**Lattice parameter c, volume per atom and density of states near the Fermi level of crystals of space group I4/m that contain nitrogen**

The lattice parameter c, volume per atom and density of states near the Fermi level given here for 7 crystals of space group I4/m that contain nitrogen were calculated, with PBEsol as the method and Quantum ESPRESSO 7.5 as the code. The mean atomic mass is not a result of the calculations. It follows directly from the formula.

```
crystal   c (Å)  volume per atom (Å³)  mean atomic mass (u)  DOS within 0.2 eV of the Fermi level (states/eV per atom)
Sb4N5    4.6075                 14.89                  61.9                                                      0.266
Zr5CN4   4.5700                 11.99                  52.4                                                      0.293
Zr4HfN5  4.5363                 11.70                  61.3                                                      0.317
Hf5CN4   4.5117                 11.55                  96.0                                                      0.263
Nb4N5    4.2614                 11.02                  49.1                                                      0.206
Ta4N5    4.2555                 10.99                  88.2                                                      0.170
Ti5CN4   4.2147                  9.41                  30.7                                                      0.382
```

At the top of the range in lattice parameter c sits Sb4N5 with 4.6075 Å, and at the bottom Ti5CN4 with 4.2147 Å. The order by lattice parameter c and the order by volume per atom are identical for every crystal in the table. For Ti5CN4 4.2147 Å, Zr5CN4 4.5700 Å, Hf5CN4 4.5117 Å, where one element moves down a group, the lattice parameter c shows no steady trend.